For 15 crystals that contain selenium, the Poisson's ratio and transverse speed of sound below were calculated with r2SCAN in VASP 6.6.1.

| crystal | structure | Poisson's ratio | transverse speed of sound (km/s) |
|---|---|---|---|
| CdHg5Se6 | P31m | 0.377 | 1.3 |
| Hg4SeS3 | P3m1 | 0.383 | 1.4 |
| Cd2HgSe3 | P3m1 | 0.369 | 1.5 |
| InAgTeSe | I2_12_12_1 | 0.362 | 1.5 |
| Cd2SeS | P-4m2 | 0.370 | 1.8 |
| Pb2SeS | P4/mmm | 0.267 | 2.0 |
| Pb4SeS3 | Pmmm | 0.265 | 2.0 |
| NdSe | rock salt | 0.361 | 2.1 |
| InCuSeS | Pmm2 | 0.336 | 2.2 |
| CdSe | rock salt | 0.298 | 2.2 |
| GePbSe2 | P4/mmm | 0.246 | 2.3 |
| YSe | rock salt | 0.317 | 2.5 |
| Mg2SeS | P3m1 | 0.344 | 2.7 |
| Ca3SnSe4 | Pm-3m | 0.243 | 2.7 |
| Ca4SeS3 | Pm-3m | 0.214 | 3.8 |

Where the transverse speed of sound is higher, the Poisson's ratio tends to be lower. Mg2SeS breaks this tendency: its transverse speed of sound is higher than that of Pb4SeS3 (2.7 km/s against 2.0 km/s), yet its Poisson's ratio is higher (0.344 against 0.265).

At 3.8 km/s, the transverse speed of sound of Ca4SeS3 is the highest. At 1.3 km/s, that of CdHg5Se6 is the lowest. Those that contain mercury, 3 in all, average 1.4 km/s in transverse speed of sound. The remaining crystals average 2.3 km/s.